Below are the effective electron mass and band gap of 11 crystals that contain indium. All values come from PBE calculations run in SIESTA. Before the present calculations, each structure was relaxed with PBEsol.

| crystal | structure | electron mass (mₑ) | band gap (eV) |
|---|---|---|---|
| Ga3In2As3P2 | Cm | 0.044 | 0.597 |
| Ga3In3SbP5 | P31m | 0.088 | 0.914 |
| ZnIn2Se4 | Aem2 | 0.114 | 1.055 |
| AlGa3In2N6 | P31m | 0.146 | 1.370 |
| CaIn2Se4 | Aem2 | 0.206 | 1.452 |
| Sc3AlInN5 | I4mm | 0.248 | 0.333 |
| NbInC2 | P6_3mc | 0.468 | 0.415 |
| LaSc2InO6 | R32 | 0.476 | 2.312 |
| ScInN2 | Cm | 0.488 | 1.472 |
| NbInS2O2 | P2_1 | 0.864 | 1.535 |
| AlInB4N6 | Cm | 1.203 | 3.060 |

There is a positive tendency: where the band gap is larger, the effective electron mass is usually larger. The tendency does not hold for Ga3In3SbP5 and Sc3AlInN5. Although Ga3In3SbP5 has a larger band gap (0.914 eV against 0.333 eV), its effective electron mass is smaller (0.088 mₑ against 0.248 mₑ). Across the table, AlInB4N6 is at the top end of the band gap range with 3.060 eV, and Sc3AlInN5 is at the bottom end with 0.333 eV.

Measured band gaps are usually larger than those calculated with PBE.